Survey of crystals that contain platinum: density and volume per atom

Below are 14 crystals that contain platinum with their density and volume per atom. Every value comes from an EAM calculation in LAMMPS.

| crystal | structure | density (g/cm³) | volume per atom (Å³) |
|---|---|---|---|
| Ta4NiPt | I422 | 16.253 | 16.6 |
| FePt | R-3m | 15.856 | 13.1 |
| Co3Pt3Mo2 | P-4m2 | 14.436 | 13.7 |
| Fe2Co3Ni2Pt | Pmmm | 10.905 | 11.4 |
| FeNi9Pt2 | Cmmm | 12.005 | 11.2 |
| TiPt3 | Cu3Au type | 16.968 | 15.5 |
| Fe3Ni4Pt | I4/mmm | 11.039 | 11.2 |
| FePt | C2/m | 16.387 | 12.7 |
| Fe4Ni3Pt | I4/mmm | 10.791 | 11.4 |
| Co2Ni4PdPt | P2/m | 11.436 | 11.9 |
| FeCo2Pt | P-6m2 | 12.741 | 12.0 |
| FeNi2Pt3 | P4/mmm | 16.561 | 12.7 |
| CoCu5AgPt | Pmm2 | 11.222 | 12.6 |
| AgPt3 | I4/mmm | 19.125 | 15.0 |

Ta4NiPt and FePt (C2/m) have nearly the same density, 16.253 g/cm³ and 16.387 g/cm³, but clearly different volumes per atom: 16.6 Å³ and 12.7 Å³. In general, the volume per atom is larger where the density is higher, though not in every case. FePt (C2/m) and Co3Pt3Mo2 go against the tendency. With 16.387 g/cm³ against 14.436 g/cm³, the density of FePt (C2/m) is higher, while its volume per atom, 12.7 Å³, is smaller than that of Co3Pt3Mo2, 13.7 Å³. Density follows from two quantities: the mean atomic mass and the volume per atom. Their ratio, in u per Å³, becomes g/cm³ after multiplication by 1.6605.